Calculated elastic constant C12 and elastic constant C33 for crystals of four elements

We ran MACE-MPA-0 calculations in MACE 0.3.16 for 9 crystals of four elements. The table shows the resulting elastic constant C12 and elastic constant C33.

| crystal | structure | C12 (GPa) | C33 (GPa) |
|---|---|---|---|
| NaTi2BiO6 | P4mm | 22 | 34.17 |
| Li3Ag3SbAs | P3m1 | 50 | 83.98 |
| LaAlPt2Si | P4/nmm | 61 | 159.46 |
| KLuSn2O6 | P4/mmm | 74 | 322.56 |
| Ba3Zr2TaO9 | P4/mmm | 86 | 287.38 |
| Ti2InFe4As | R-3m | 116 | 268.50 |
| HfTiV2Si4 | R3m | 123 | 176.42 |
| Ni4CuPdSn2 | R-3m | 127 | 263.78 |
| Ti2NbVN4 | R3m | 154 | 355.03 |

Compare the elastic constant C33 and elastic constant C12 columns. Mostly, where the elastic constant C33 is higher, the elastic constant C12 is higher too. Compare KLuSn2O6 (elastic constant C33 322.56 GPa, elastic constant C12 74 GPa) with HfTiV2Si4 (elastic constant C33 176.42 GPa, elastic constant C12 123 GPa). KLuSn2O6 has the higher elastic constant C33, yet the lower elastic constant C12. NaTi2BiO6 has the lowest elastic constant C12 of all entries. Ti2NbVN4 has the highest elastic constant C12. Of the crystals listed, 3 contain oxygen. Their elastic constant C12 averages 61 GPa, against 105 GPa for the others.